Here is a table of 9 crystals of space group R-3m that contain chlorine with their lattice parameter a and band gap, all calculated with PBE+D3(BJ) in SIESTA 5.4.2.

| crystal | a (Å) | band gap (eV) |
|---|---|---|
| Ag2BrCl | 4.0141 | 0.99 |
| Ca2NCl | 3.6175 | 2.40 |
| LiAgCl2 | 3.7035 | 2.68 |
| CdCl2 | 3.8574 | 3.50 |
| RbLaCl4 | 5.0610 | 4.06 |
| Na2BrCl | 4.0701 | 4.45 |
| ZnCl2 | 3.5626 | 4.47 |
| CaCl2 | 4.1370 | 5.06 |
| MgCl2 | 3.6393 | 5.58 |

Of all the entries, RbLaCl4 comes out with the largest lattice parameter a (5.0610 Å) and ZnCl2 with the smallest (3.5626 Å). Comparing the band gap with the lattice parameter a across the table, no obvious trend shows up. Band gaps calculated with PBE+D3(BJ) are usually smaller than measured ones.